### Elastic constant C33, mean nearest-neighbour distance and elastic constant C11 in a set of crystals of three elements

The table below gives the elastic constant C33, mean nearest-neighbour distance and elastic constant C11 of 8 crystals of three elements, calculated with MACE-MPA-0 in MACE.

```
crystal   structure  C33 (GPa)  mean nearest-neighbour distance (Å)  C11 (GPa)
CoNi3Ag4        R3m     195.23                                 2.66        216
TaAl5Rh4     P4/mmm     263.79                                 2.61        328
NbCo2Cu        P3m1     248.12                                 2.54        211
Ru2MoSi6     I4/mmm     325.11                                 2.50        266
Ti2VC3       I4/mmm     609.08                                 2.11        560
CdCu7O8        P3m1     157.29                                 1.98        145
Al2CoB6        R-3m     313.33                                 1.89        429
Si3Pb3N8        P-6     185.64                                 1.87        100
```

No clear relationship between the mean nearest-neighbour distance and the elastic constant C11 emerges from this table. Although the mean nearest-neighbour distance of Al2CoB6 (1.89 Å) is close to that of Si3Pb3N8 (1.87 Å), their elastic constants C11 differ markedly: 429 GPa against 100 GPa.